Listed in the table are the density, mean nearest-neighbour distance and Fermi velocity of 6 crystals that contain selenium, computed with PBE using the GPAW 26.7.0 code.

| crystal | density (g/cm³) | mean nearest-neighbour distance (Å) | mean Fermi velocity (×10⁵ m/s) |
|---|---|---|---|
| CaCuSeO (Pmmm) | 4.33 | 2.31 | 5.0 |
| NiSe (wurtzite) | 6.02 | 2.31 | 3.3 |
| CuSe (rock salt) | 6.94 | 2.57 | 8.0 |
| HfSe2 (fluorite) | 7.91 | 2.84 | 5.2 |
| Hg2TeSe (R-3m) | 9.46 | 2.96 | 5.9 |
| Hg2TeSe (P4/mmm) | 9.44 | 2.99 | 6.3 |

The density follows the mean nearest-neighbour distance fairly well here. In most pairs of crystals, the one with the larger mean nearest-neighbour distance also has the higher density. One exception is worth pointing out: Hg2TeSe (P4/mmm) has a larger mean nearest-neighbour distance than Hg2TeSe (R-3m) (2.99 Å against 2.96 Å), but its density is lower, 9.44 g/cm³ compared with 9.46 g/cm³. Of all the crystals in the table, Hg2TeSe (R-3m) has the highest density, at 9.46 g/cm³, and CaCuSeO the lowest density, at 4.33 g/cm³.